## Summary of volume per atom, bulk modulus and shear modulus for crystals of space group Amm2

Below are the volume per atom, bulk modulus and shear modulus of 11 crystals of space group Amm2. All values were calculated with PET-OMat-S in UPET.

```
crystal        volume per atom (Å³)  bulk modulus (GPa)  shear modulus (GPa)
Co4Ni3PtB4                    9.175                 249                 89.2
FePtB2                        9.450                 232                 72.8
LaYRe4Si2C2                  16.136                 198                 68.3
Zr2HfTi5N4                   13.780                 185                103.2
Pd4Pt2Si3                    14.641                 183                 50.8
Fe3NiSi2                     11.030                 170                 53.6
MnFeNi3Pd3                   13.102                 158                 73.6
TiNbSi4                      14.723                 144                 88.4
Zr3Ta3Ga4                    18.277                 136                 89.5
Zr4In2FeCo2Ni                17.204                 123                 52.5
La2AuPt3Si4                  19.288                 120                 39.7
```

Crystals with a higher bulk modulus mostly had a smaller volume per atom. A counterexample was LaYRe4Si2C2 compared with MnFeNi3Pd3. Its bulk modulus of 198 GPa exceeded the 158 GPa of MnFeNi3Pd3, but its volume per atom of 16.136 Å³ was larger than the 13.102 Å³ of MnFeNi3Pd3. Across the table, the 3 crystals that contain zirconium had a mean volume per atom of 16.420 Å³, and the others one of 13.443 Å³.

The calculations gave no answer on whether each of these crystals can be made. Some have been described only on paper.